GPAW 26.7.0 was used with PBE for all entries. The table holds surface energy, band gap, work function and mean nearest-neighbour distance. It covers 10 films with (11-20) faces.

\begin{tabular}{lrrrrrr}
\hline
crystal & crystal structure & film & surface energy (J/m²) & band gap (eV) & work function (eV) & mean nearest-neighbour distance (Å) \\
\hline
Pb3Te2Se(11-20) & P-3m1 & 6.8 Å & 0.432 & 0.0 & 4.40 & 3.10 \\
CrTe(11-20) & NiAs type & 8.3 Å & 0.449 & 0.0 & 4.29 & 2.76 \\
SiC(11-20) & R-3m & 9.3 Å & 2.366 & 0.0 & 4.82 & 1.70 \\
MnB2(11-20) & P6/mmm & 7.5 Å & 2.247 & 0.0 & 5.48 & 1.88 \\
Al4CoRu(11-20) & R-3m & 8.1 Å & 1.472 & 0.0 & 4.42 & 2.43 \\
MnTe(11-20) & NiAs type & 4.2 Å & 0.200 & 0.0 & 4.78 & 2.76 \\
TiAl(11-20) & WC type & 7.2 Å & 1.515 & 0.0 & 3.37 & 2.75 \\
CoAgAs4(11-20) & R-3m & 8.4 Å & 0.406 & 0.0 & 4.62 & 2.44 \\
TiNbAlC(11-20) & P-6m2 & 4.6 Å & 2.498 & 0.0 & 3.73 & 2.24 \\
Si3C(11-20) & P3m1 & 5.1 Å & 0.903 & 0.0 & 5.12 & 1.98 \\
\hline
\end{tabular}

Pb3Te2Se(11-20) has the largest mean nearest-neighbour distance in the table, at 3.10 Å. SiC(11-20) has the smallest, at 1.70 Å. Compare the surface energy with the mean nearest-neighbour distance. Crystals with a higher surface energy mostly have a smaller mean nearest-neighbour distance. This is a tendency, not a rule. An exception is CrTe(11-20) compared with CoAgAs4(11-20). Its surface energy is higher: 0.449 J/m² versus 0.406 J/m². Its mean nearest-neighbour distance is larger: 2.76 Å versus 2.44 Å.